## Reading a table of maximum gap near the Fermi level, change in volume per atom and distance to the site's neighbours for point defects in crystals that contain indium

Here we look at 10 point defects in crystals that contain indium. For each one, the maximum gap near the Fermi level, change in volume per atom and distance to the site's neighbours were computed with PBEsol, using the unnamed plane-wave code, and the results are collected in the table.

```
crystal,crystal structure,defect,max. gap near the Fermi level (eV),change in volume (%),mean distance to neighbours (Å)
Al6InSb7,R3m,3.57% Si,0.9,-0.916,2.47
In2O3,R3m,"Ge-doped, cell of 35 atoms",0.5,-1.676,1.87
Ga3In4AsP6,Cm,"Ge-doped, cell of 28 atoms",0.6,0.850,2.51
Al3InAs3P,Pm,"Ga-doped, cell of 32 atoms",1.2,-0.029,2.44
CsRbIn2Te4,C2,"As-doped, cell of 32 atoms",1.1,-1.791,2.64
ScZnInO4,R3m,"Sn-doped, cell of 28 atoms",1.5,0.966,2.16
InB2N3,Cmc2_1,"Ge-doped, cell of 48 atoms",0.5,3.074,1.85
GaInO3,P6_3/mmc,12.5% Al,1.6,-0.691,1.88
AlIn4As2P3,R3m,"Si-doped, cell of 30 atoms",0.2,0.383,2.54
AlGaInP3,C2,"Si-doped, cell of 36 atoms",1.3,-0.478,2.29
```

Scanning the maximum gap near the Fermi level column, you will find the largest value for GaInO3 with 12.5% Al, at 1.6 eV, and the smallest for Si-doped AlIn4As2P3, at 0.2 eV. Knowing the maximum gap near the Fermi level of a crystal in this table tells you little about its distance to the site's neighbours.